# Table of Poisson's ratio and Debye temperature for crystals of four elements

For 9 crystals of four elements, the table gives the Poisson's ratio and Debye temperature as calculated with PET-MAD-S 1.6 in UPET. The mean atomic mass needs no calculation, since the formula fixes it.

```
crystal     structure  Poisson's ratio  elastic Debye temperature (K)  mean atomic mass (u)
Sc4AlGa3N8        P-4            0.330                         544.90                    33
Sc3Ga2InN6         C2            0.267                         662.51                    39
Sc3Ga2InN6       P2/m            0.253                         680.06                    39
YAlIn2N4        I-42m            0.339                         409.85                    50
AlGa3SbP3        Pmm2            0.246                         375.44                    56
AlIn4As4P         R3m            0.299                         260.85                    82
GaIn6As5N2        R3m            0.313                         260.98                    83
LuTa2AlSe8         Cm            0.315                         214.13                   100
HgSnTeS        P4/mmm            0.312                         190.63                   120
```

We find no clear link between Poisson's ratio and Debye temperature in these data. At the top of the range for Poisson's ratio stands YAlIn2N4 with 0.339. At the bottom stands AlGa3SbP3 with 0.246.